Listed in the table are the Poisson's ratio, density of states near the Fermi level and volume per atom of 8 elemental crystals, computed with r2SCAN+D3(BJ) using the VASP code.

| crystal | structure | Poisson's ratio | DOS within 0.2 eV of the Fermi level (states/eV per atom) | volume per atom (Å³) |
|---|---|---|---|---|
| K | bcc | 0.3343 | 0.69 | 74.135 |
| Au | fcc | 0.4373 | 0.27 | 17.265 |
| Ag | fcc | 0.3660 | 0.25 | 16.892 |
| Al | hcp | 0.3391 | 0.38 | 15.673 |
| Al | P6_3/mmc | 0.3055 | 0.36 | 15.635 |
| Al | fcc | 0.2826 | 0.35 | 15.581 |
| P | R-3m | 0.1065 | 0.15 | 15.444 |
| Be | hcp | 0.0353 | 0.06 | 7.698 |

Of all the crystals in the table, Au has the highest Poisson's ratio, at 0.4373, and Be the lowest Poisson's ratio, at 0.0353. Crystals with a larger volume per atom tend to have a higher Poisson's ratio as well, although the trend is not strict. One exception is worth pointing out: K has a larger volume per atom than Ag (74.135 Å³ against 16.892 Å³), but its Poisson's ratio is lower, 0.3343 compared with 0.3660. Although the volume per atom is almost equal for Al (hcp) (15.673 Å³) and P (15.444 Å³), their Poisson's ratio differs clearly, 0.3391 against 0.1065.